**Density of states near the Fermi level and substitution energy of chlorine-doped crystals that contain carbon**

This table holds calculated density of states near the Fermi level and substitution energy for 10 chlorine-doped crystals that contain carbon. The method is PBEsol, the program Quantum ESPRESSO 7.5.

\begin{tabular}{lrrrr}
\hline
crystal & crystal structure & defect & DOS within 0.4 eV of the Fermi level (states/eV per atom) & substitution energy (eV) \\
\hline
ZrHf2CN2 & P3m1 & Cl-doped, cell of 24 atoms & 0.290 & 2.151 \\
Zr3TiC4 & Pm-3m & Cl-doped, cell of 32 atoms & 0.226 & 0.241 \\
Zr3CN2 & I4/mmm & Cl-doped, cell of 30 atoms & 0.273 & 3.229 \\
Ti4CN3 & R-3m & Cl-doped, cell of 32 atoms & 0.366 & 1.672 \\
WC & WC type & Cl-doped, cell of 36 atoms & 0.137 & 3.240 \\
Zr2InC & P6\_3/mmc & Cl-doped, cell of 32 atoms & 0.379 & 0.903 \\
TiMoC2 & R-3m & Cl-doped, cell of 28 atoms & 0.400 & 1.195 \\
ZrHf3C3N & R3m & Cl-doped, cell of 32 atoms & 0.234 & 1.753 \\
ZrHfC2 & R-3m & Cl-doped, cell of 28 atoms & 0.189 & -0.044 \\
ZrTiCN & P4mm & Cl-doped, cell of 32 atoms & 0.330 & 0.544 \\
\hline
\end{tabular}

Sorting by substitution energy leaves the density of states near the Fermi level without any clear pattern. Similar substitution energy does not mean similar density of states near the Fermi level: Cl-doped Zr3CN2 and Cl-doped WC have 3.229 eV and 3.240 eV, but 0.273 states/eV per atom and 0.137 states/eV per atom. Averaged over the 4 crystals that contain titanium, the density of states near the Fermi level is 0.331 states/eV per atom, against 0.250 states/eV per atom for the others. Of all entries, Cl-doped TiMoC2 has the highest density of states near the Fermi level (0.400 states/eV per atom) and Cl-doped WC the lowest (0.137 states/eV per atom). The energies given are for neutral defects whose atoms come from or go to the pure elements.